### Band gaps in crystals of space group Amm2 that contain oxygen, computed values

Below are 10 crystals of space group Amm2 that contain oxygen. We calculated their band gaps with PBEsol, using GPAW. The crystal structures were relaxed beforehand with another method, PBE. No calculation is needed for the mean atomic mass. The formula gives it.

| crystal | mean atomic mass (u) | band gap (eV) |
|---|---|---|
| TaVIn2O8 | 49 | 3.054 |
| ScTaPb2O6 | 74 | 2.744 |
| KScTi2O6 | 28 | 2.500 |
| ZrHfTi2O8 | 41 | 2.281 |
| Ba2ZrTiO6 | 51 | 2.159 |
| SrCaTi2O6 | 32 | 1.967 |
| Ta3VO10 | 54 | 1.713 |
| WMoTeO9 | 46 | 1.005 |
| NbW2O8 | 54 | 0.000 |
| BaSrCu2O4 | 52 | 0.000 |

Knowing the band gap of a crystal in this table does not help you guess its mean atomic mass.

Keep in mind that some of these crystals exist only on paper. Calculations like these cannot tell whether all of them can be made.